### Calculated density and mean nearest-neighbour distance of crystals of two elements

We compute the density and mean nearest-neighbour distance of 17 crystals of two elements with SevenNet-l3i5, using SevenNet, and collect the results in the table below. The mean atomic mass does not come from the calculations but follows directly from the formula.

```
crystal   structure  density (g/cm³)  mean nearest-neighbour distance (Å)  mean atomic mass (u)
In4Cu        I4/mmm             7.29                                2.980                104.57
Ag3Pt    Cu3Au type            12.47                                2.901                129.67
In3Cu          R-3m             7.44                                2.866                102.00
CaPt5        P6/mmm            15.09                                2.771                169.25
IrMo          P-3m1            15.52                                2.722                144.09
NiPd        WC type            10.23                                2.627                 82.56
MoSi2        I4/mmm             6.19                                2.605                 50.71
Cr2Se3          R-3             5.51                                2.528                 68.18
SiSn          P-6m2             4.33                                2.511                 73.40
RuAs           Pnma             9.41                                2.482                 88.00
Al3Cu2        P-3m1             4.63                                2.481                 41.61
Mn3As2         C2/m             7.39                                2.445                 62.93
Cr3Rh         Pm-3n             8.63                                2.386                 64.72
Hf3O         P6_322            13.05                                2.272                137.87
Ta2N       I4_1/amd            15.31                                2.102                125.30
SiO2          I-42d             2.12                                1.625                 20.03
SiO2         P6_522             1.81                                1.616                 20.03
```

The highest density belongs to IrMo (15.52 g/cm³) and the lowest density to SiO2 (P6_522) (1.81 g/cm³). A higher density mostly goes with a higher mean atomic mass in this set. One exception is NiPd: its density is higher than that of In4Cu (10.23 g/cm³ against 7.29 g/cm³), yet its mean atomic mass is lower (82.56 u against 104.57 u). Although the atoms of In4Cu are heavier, In4Cu is the less dense of the two because they take up more room: its volume per atom is 23.831 Å³, against 13.401 Å³ for NiPd. Density is the mean atomic mass divided by the volume per atom. MoSi2 and SiSn form another exception. MoSi2 has the higher density (6.19 g/cm³ versus 4.33 g/cm³), yet its mean atomic mass is lower (50.71 u versus 73.40 u). SiSn contains heavier atoms than MoSi2 yet has the lower density. The reason is the space each atom occupies, 28.175 Å³ for SiSn against 13.610 Å³ for MoSi2, because density is the mean atomic mass divided by this volume.